## Crystals of four elements: minimum optical phonon frequency, elastic constant C12, elastic constant C11 and shear modulus

Using UPET 0.3.1 at the PET-MAD-S 1.6+D3(BJ) level, the minimum optical phonon frequency, elastic constant C12, elastic constant C11 and shear modulus were obtained for 8 crystals of four elements. They are listed below.

| crystal | structure | min. optical phonon at Γ (cm⁻¹) | C12 (GPa) | C11 (GPa) | shear modulus (GPa) |
|---|---|---|---|---|---|
| W2Mo2TeSe7 | P3m1 | 10.5 | 30 | 165.8 | 27.0 |
| ZrHfTiS6 | R3 | 66.9 | 28 | 141.1 | 26.2 |
| TiSn4Se2S8 | P3m1 | 15.4 | 39 | 127.3 | 22.4 |
| HfSn4Se2S8 | P3m1 | 14.2 | 39 | 126.6 | 21.5 |
| ZrSn4Se2S8 | P3m1 | 15.2 | 40 | 126.6 | 22.5 |
| ScBiTe2Se | R3m | 37.3 | 19 | 81.5 | 24.7 |
| Cd3Hg2SeS4 | I-4m2 | 14.6 | 40 | 81.4 | 13.2 |
| KGaTeS | R3m | 71.3 | 17 | 48.3 | 16.0 |

The elastic constant C11 ranges from 48.3 GPa for KGaTeS to 165.8 GPa for W2Mo2TeSe7. Crystals with a higher shear modulus mostly have a higher elastic constant C11 as well. The tendency does not hold for ScBiTe2Se and TiSn4Se2S8. Although ScBiTe2Se has the higher shear modulus of the two (24.7 GPa, 22.4 GPa), its elastic constant C11 of 81.5 GPa is lower than the 127.3 GPa of TiSn4Se2S8. Calculations of this sort leave open whether all these crystals can be made. Some have so far existed only on paper.